Calculated band gap and effective hole mass of crystals that contain silicon

Using SIESTA, the band gap and effective hole mass were calculated at the WC level for 12 crystals that contain silicon, and the values are summarised in the following table. The crystal structures used in these calculations had previously been relaxed with r2SCAN. It should be borne in mind that the mean atomic mass is determined by the formula and not by the calculations.

\begin{tabular}{lrrrr}
\hline
crystal & structure & band gap (eV) & hole mass (mₑ) & mean atomic mass (u) \\
\hline
ScAlSi2O7 & C2 & 4.53 & 2.401 & 21.83 \\
Si5GeN8 & Cc & 4.26 & 1.377 & 23.22 \\
KScSiO4 & P6\_3 & 4.45 & 2.671 & 25.16 \\
Sr3Si6N2O12 & P-3 & 4.67 & 2.056 & 28.32 \\
Si4GeSnN8 & Pm & 2.90 & 1.273 & 29.70 \\
BaSr2Si6N2O12 & P-3 & 4.80 & 2.071 & 30.48 \\
Ba2SrSi6N2O12 & P3 & 4.77 & 1.957 & 32.64 \\
HfSi4GeN8 & Pm & 2.75 & 1.190 & 33.97 \\
SiGeSn2O8 & Cmmm & 1.31 & 1.378 & 38.84 \\
HfSi2SnO8 & Cm & 2.87 & 2.103 & 40.11 \\
SiPbO3 & Amm2 & 1.31 & 0.338 & 56.66 \\
Sr2Si & Pnma & 0.33 & 0.186 & 67.78 \\
\hline
\end{tabular}

Values of the effective hole mass range from 0.186 mₑ for Sr2Si to 2.671 mₑ for KScSiO4. Crystals with a larger effective hole mass generally have a larger band gap as well. KScSiO4 and BaSr2Si6N2O12 depart from this pattern: with 2.671 mₑ against 2.071 mₑ, KScSiO4 has the larger effective hole mass, yet its band gap of 4.45 eV is smaller than the 4.80 eV found for BaSr2Si6N2O12. A further exception is HfSi2SnO8: its effective hole mass of 2.103 mₑ is larger than that of Ba2SrSi6N2O12 (1.957 mₑ), yet its band gap, 2.87 eV, is smaller than the 4.77 eV found for Ba2SrSi6N2O12.